The following table gives the electron affinity, ionisation energy and minimum direct gap of 9 films that contain lithium. Every value in it was calculated with PBE+D3(BJ) in Quantum ESPRESSO. I should add that the structures themselves were relaxed earlier with PBEsol, not with the method used for these values.

| crystal | crystal structure | film | electron affinity (eV) | ionisation energy (eV) | minimum direct gap (eV) |
|---|---|---|---|---|---|
| Li3Cu2Br5(001) | – | 14 Å, Cu at the surface | 3.96 | 4.771 | 1.729 |
| Li3Ag2Br5(001) | – | 14 Å, Ag at the surface | 3.73 | 4.847 | 2.985 |
| Li2Ga2S3O(11-20) | – | 8 Å, O at the surface | 3.48 | 5.764 | 2.288 |
| Li2Ga2TeS3(11-20) | – | 8 Å, Te at the surface | 4.04 | 5.770 | 1.726 |
| Li2Ga2SeS3(11-20) | – | 8 Å, Se at the surface | 3.99 | 5.993 | 2.000 |
| LiGaS2(11-20) | – | 8 Å, S at the surface | 3.93 | 6.081 | 2.155 |
| Na2Li3Br5(001) | – | 14 Å, Na at the surface | 1.39 | 6.088 | 4.718 |
| LiBr(001) | – | 14 Å, Li at the surface | 1.58 | 6.562 | 5.015 |
| CaLi2GeO4(100) | I-42m | 12.8 Å | 3.41 | 7.018 | 3.613 |

If we sort the table by minimum direct gap, Li2Ga2TeS3(11-20) comes at one end with 1.726 eV and LiBr(001) at the other with 5.015 eV. On the whole, crystals with a larger minimum direct gap have a smaller electron affinity, though the rule is not strict. Compare Li3Ag2Br5(001) and Li2Ga2S3O(11-20). The minimum direct gap is 2.985 eV for Li3Ag2Br5(001) and 2.288 eV for Li2Ga2S3O(11-20), the electron affinity 3.73 eV and 3.48 eV. Here the crystal with the larger minimum direct gap has the larger electron affinity, contrary to the trend. The 4 crystals that contain sulfur have a mean minimum direct gap of 2.042 eV, the others one of 3.612 eV.